We ran PBEsol calculations in VASP 6.6.1 on 9 crystals of three elements, and the table shows the resulting density and volume per atom.

| crystal | density (g/cm³) | volume per atom (Å³) |
|---|---|---|
| SiGe5C4 (Cm) | 5.54 | 13.2 |
| Al3Pt2Ru (Cmmm) | 11.50 | 13.8 |
| TaNb2P3 (Imm2) | 8.20 | 15.5 |
| Hf2NiIr (P4/mmm) | 15.61 | 16.2 |
| NbVO5 (Pnma) | 3.23 | 16.5 |
| ZrHfAl6 (I4mm) | 5.29 | 16.9 |
| LaMnZn2 (P4/mmm) | 7.33 | 18.4 |
| CuBiS2 (P3m1) | 6.21 | 22.5 |
| Cd3HgSe4 (Cm) | 6.23 | 28.5 |

No clear trend links the volume per atom to the density in the data shown here. Mean atomic mass divided by volume per atom gives the density, and for masses in u and volumes in Å³ the conversion to g/cm³ is a factor of 1.6605. Of all the crystals in the table, Cd3HgSe4 has the largest volume per atom at 28.5 Å³, while SiGe5C4 has the smallest at 13.2 Å³.